This table covers 10 point defects in crystals that contain oxygen. Their maximum shift of a host atom and defect formation energy come from PBE calculations run in GPAW 26.7.0.

```
crystal,crystal structure,defect,max. shift of a host atom (Å),defect formation energy (eV)
ZrHfSi2O8,I-4,"Hf-on-Si antisite (site 2 of 2), cell of 24 atoms",0.3,-1.095
ZrHfTi2O8,Pm,"Ti interstitial, cell of 25 atoms",0.5,1.504
YTaSi2O8,I-4m2,"H interstitial, cell of 37 atoms",0.5,1.655
Al3InO6,R3,"O interstitial, cell of 41 atoms",0.7,2.688
CaCdH4O4,–,"H vacancy (site 2 of 2), sheet, cell of 19 atoms",0.2,2.929
BiFeO3,R3c,"Fe vacancy, cell of 29 atoms",0.3,2.969
Zr2SiGeO8,I-4,"O vacancy (next to 1 Ge), cell of 23 atoms",0.3,3.520
Ba2SrO3,P-3m1,"Cu interstitial, cell of 25 atoms",0.6,3.728
HfTiO4,P2_1/m,"Hf vacancy, cell of 23 atoms",0.5,15.478
BaZrO3,cubic perovskite,"Zr vacancy, cell of 39 atoms",0.1,15.766
```

- The O interstitial in Al3InO6 has the largest maximum shift of a host atom, 0.7 Å, while the Zr vacancy in BaZrO3 has the smallest, 0.1 Å.
- No clear link between the maximum shift of a host atom and the defect formation energy appears in these data.
- Of the crystals listed, 4 contain zirconium. Their mean maximum shift of a host atom is 0.3 Å, while that of the others is 0.5 Å.

The energies describe neutral defects, with atoms exchanged with the pure elements.